### Worked example: the maximum zone-centre phonon frequency without LO shift and lattice parameter a of crystals of space group P4/mmm that contain sulfur

We begin with a table of 7 crystals of space group P4/mmm that contain sulfur. It shows the maximum zone-centre phonon frequency without LO shift and lattice parameter a of each crystal, calculated in SevenNet 0.13.0 with SevenNet-0.

```
crystal,"max. phonon at Γ, no LO shift (cm⁻¹)",a (Å)
MgCdS2,228.30,3.806
Na2Mg3P2S,377.89,3.866
CdSnS2,113.28,4.007
CaYSbS,213.73,4.294
Pb2SeS,69.29,4.324
Sr2TiNbS6,367.82,4.784
Ca2CeWS6,381.74,5.021
```

Among these crystals, the maximum zone-centre phonon frequency without LO shift is highest for Ca2CeWS6 and lowest for Pb2SeS, with values of 381.74 cm⁻¹ and 69.29 cm⁻¹ respectively. Knowing the maximum zone-centre phonon frequency without LO shift of a crystal in this table does not allow a reliable guess at its lattice parameter a. For Na2Mg3P2S the maximum zone-centre phonon frequency without LO shift is 377.89 cm⁻¹ and for Ca2CeWS6 it is 381.74 cm⁻¹, almost the same value. The lattice parameter a, on the other hand, is 3.866 Å for Na2Mg3P2S and 5.021 Å for Ca2CeWS6.

These results do not settle whether each crystal can be made in practice. Some of the crystals considered here exist only on paper.